Results for films that contain cadmium: band gap and electron affinity

Using the unnamed code with HISS, we computed the band gap and electron affinity of 8 films that contain cadmium. The table gives the values. All calculations started from structures that had been relaxed with HSE06.

```
crystal	crystal structure	film	band gap (eV)	electron affinity (eV)
Mg2CdSeS2(100)	Cmc2_1	18.5 Å	3.962	3.19
CdSiN2(010)	Pna2_1	16.7 Å	3.367	3.24
Mg2CdHgTe4(11-20)	P3m1	11.4 Å	2.409	3.62
Zn2Cd2SeS3(11-20)	R3m	10.0 Å	3.103	3.70
Cd2SeS(110)	I-42d	6.3 Å	2.891	3.72
Cd2SiSnP4(100)	I-4	14.4 Å	1.799	3.75
CdHg2Se2S(100)	Cmc2_1	19.2 Å	1.513	4.86
Mg2ZnCdSe4(100)	I-42m	5.9 Å	1.980	4.95
```

Mg2CdSeS2(100) came out with the largest band gap, 3.962 eV, while CdHg2Se2S(100) had the smallest band gap, 1.513 eV. In most cases, the crystals with the larger band gap showed the smaller electron affinity. An exception to this was found in Zn2Cd2SeS3(11-20) compared with Mg2CdHgTe4(11-20): 3.103 eV against 2.409 eV for the band gap, which is larger for Zn2Cd2SeS3(11-20), but 3.70 eV against 3.62 eV for the electron affinity, which is larger for Zn2Cd2SeS3(11-20).